Results for crystals of space group P6/mmm: Young's modulus, density, transverse speed of sound and maximum zone-centre phonon frequency without LO shift

For 8 crystals of space group P6/mmm, the Young's modulus, density, transverse speed of sound and maximum zone-centre phonon frequency without LO shift were calculated with PBEsol using the unnamed code, and the results are collected in the table below.

| crystal | Young's modulus (GPa) | density (g/cm³) | transverse speed of sound (km/s) | max. phonon at Γ, no LO shift (cm⁻¹) |
|---|---|---|---|---|
| TiB2 | 604.15 | 4.59 | 7.656 | 900.60 |
| ZrCo6Si6 | 346.32 | 6.69 | 4.571 | 513.06 |
| WO3 | 290.80 | 6.43 | 4.272 | 970.26 |
| Ta4Cu3 | 242.33 | 14.58 | 2.526 | 300.28 |
| Ti4Al3 | 231.60 | 4.07 | 4.903 | 499.73 |
| Ti | 163.64 | 4.83 | 3.650 | 224.07 |
| CaPd5 | 159.31 | 9.05 | 2.595 | 282.17 |
| In2Ni3Sn | 144.77 | 8.68 | 2.527 | 254.58 |

Crystals with a higher Young's modulus generally have a higher maximum zone-centre phonon frequency without LO shift as well, although the trend is not without exceptions. The tendency does not hold for TiB2 and WO3. The Young's modulus is 604.15 GPa for TiB2 and 290.80 GPa for WO3, while the maximum zone-centre phonon frequency without LO shift is 900.60 cm⁻¹ and 970.26 cm⁻¹ respectively, so the maximum zone-centre phonon frequency without LO shift of TiB2 is lower. At 604.15 GPa, the Young's modulus of TiB2 is the highest in the set. At the other end, In2Ni3Sn has a Young's modulus of 144.77 GPa.